**Mean nearest-neighbour distance and Drude plasma energy in a set of crystals of three elements**

For 7 crystals of three elements we calculated the mean nearest-neighbour distance and Drude plasma energy with r2SCAN, using the unnamed code, and the results are collected in the following table.

| crystal | structure | mean nearest-neighbour distance (Å) | Drude plasma energy (eV) |
|---|---|---|---|
| In2AuSn | P-6m2 | 2.9421 | 8.31 |
| InAg2Ge | P4/mmm | 2.9699 | 8.07 |
| NbWMo2 | P2/m | 2.7501 | 7.13 |
| ZnNiSb | half-Heusler | 2.5469 | 6.78 |
| NbCu2Pt | P4/mmm | 2.6594 | 5.77 |
| Ca3ZnO | Pm-3m | 2.6006 | 4.02 |
| Ti3AlB | Pm-3m | 2.3046 | 3.39 |

The Drude plasma energy and the mean nearest-neighbour distance mostly rise together here. Not every pair fits. In2AuSn has a Drude plasma energy of 8.31 eV and InAg2Ge one of 8.07 eV, so the Drude plasma energy of In2AuSn is higher, but the mean nearest-neighbour distance of In2AuSn is smaller: 2.9421 Å, compared with 2.9699 Å for InAg2Ge.